# Films with (100) faces compared by minimum direct gap, electron affinity and ionisation energy

For 9 films with (100) faces, the minimum direct gap, electron affinity and ionisation energy shown below come from calculations with LDA, run in VASP 6.6.1. Before these calculations, the crystal structures had been relaxed with r2SCAN.

\begin{tabular}{lrrrrr}
\hline
crystal & crystal structure & film & minimum direct gap (eV) & electron affinity (eV) & ionisation energy (eV) \\
\hline
CaSO4(100) & Cmcm & 7.0 Å & 5.70 & 2.14 & 7.8 \\
YOF(100) & P4/nmm & 9.5 Å & 4.22 & 1.53 & 5.2 \\
Sr2ZrTiO6(100) & I4/m & 11.2 Å & 2.93 & 3.51 & 6.4 \\
ThSeO(100) & P4/nmm & 4.0 Å & 2.81 & 3.58 & 6.3 \\
InI(100) & Cmcm & 4.7 Å & 2.04 & 3.68 & 5.7 \\
ScIn2N3(100) & Cmc2\_1 & 16.0 Å & 1.30 & 4.62 & 5.8 \\
Ga3As2P(100) & I-4m2 & 10.0 Å & 1.09 & 4.47 & 5.2 \\
MgBi2O6(100) & P4\_2/mnm & 4.9 Å & 0.80 & 7.30 & 8.1 \\
Sn3TeSe2(100) & Immm & 4.4 Å & 0.78 & 3.99 & 4.7 \\
\hline
\end{tabular}

Where the minimum direct gap is larger, the electron affinity is mostly smaller. The tendency has exceptions, among them ScIn2N3(100) and Sn3TeSe2(100). Although the minimum direct gap of ScIn2N3(100) is larger, at 1.30 eV against 0.78 eV, its electron affinity is larger: 4.62 eV against 3.99 eV.

Among the 5 crystals that contain oxygen, the mean minimum direct gap is 3.29 eV. For all the others it is 1.30 eV. CaSO4(100) tops the list for minimum direct gap with 5.70 eV, while Sn3TeSe2(100) comes last with 0.78 eV.